The distance to the site's neighbours and change in volume per atom of niobium-doped crystals

We collect here the distance to the site's neighbours and change in volume per atom of 15 niobium-doped crystals. PBEsol calculations in the unnamed plane-wave code provide every value.

| crystal | crystal structure | defect | mean distance to neighbours (Å) | change in volume (%) |
|---|---|---|---|---|
| Bi | R-3m | Nb-doped, cell of 32 atoms | 3.022 | −5.5 |
| In | I4/mmm | Nb-doped, cell of 32 atoms | 3.145 | −2.7 |
| PbTe | rock salt | Nb-doped, cell of 32 atoms | 2.921 | −1.9 |
| InSb | zinc blende | Nb-doped, cell of 32 atoms | 2.718 | −0.5 |
| TaTe4 | P4/mcc | Nb-doped, cell of 40 atoms | 2.869 | −0.1 |
| ScTaO4 | P2/c | Nb-doped, cell of 24 atoms | 2.003 | −0.1 |
| InP | wurtzite | Nb-doped, cell of 36 atoms | 2.440 | 0.0 |
| TiCoSi | P-62m | Nb-doped, cell of 27 atoms | 2.808 | 0.5 |
| AlAs | zinc blende | Nb-doped, cell of 54 atoms | 2.522 | 0.6 |
| ZrHf2Ti2N5 | C2/m | Nb-doped, cell of 30 atoms | 2.248 | 0.6 |
| ZnS | P6_3mc | Nb-doped, cell of 48 atoms | 2.389 | 0.9 |
| Ba2ZrTiO6 | Fm-3m | Nb-doped, cell of 40 atoms | 1.991 | 1.1 |
| Cu2ZnSnSe4 | I-4 | Nb-doped, cell of 40 atoms | 2.459 | 2.5 |
| WO3 | P4/ncc | Nb-doped, cell of 32 atoms | 1.923 | 3.6 |
| CoSi | P2_13 | Nb-doped, cell of 32 atoms | 2.620 | 3.8 |

On the whole, the distance to the site's neighbours falls as the change in volume per atom rises: where the change in volume per atom is larger, the distance to the site's neighbours is mostly smaller. Compare Nb-doped CoSi with Nb-doped ScTaO4: the change in volume per atom of Nb-doped CoSi, 3.8 %, exceeds that of Nb-doped ScTaO4, −0.1 %, yet the distance to the site's neighbours of Nb-doped CoSi, 2.620 Å, is larger than the 2.003 Å of Nb-doped ScTaO4. The comparison of Nb-doped Cu2ZnSnSe4 with Nb-doped ZrHf2Ti2N5 gives a further counterexample. Here Nb-doped Cu2ZnSnSe4 has the larger change in volume per atom (2.5 % against 0.6 %), and its distance to the site's neighbours nonetheless is larger (2.459 Å against 2.248 Å). Nb-doped In has the largest distance to the site's neighbours in the table, 3.145 Å, and Nb-doped WO3 the smallest, 1.923 Å.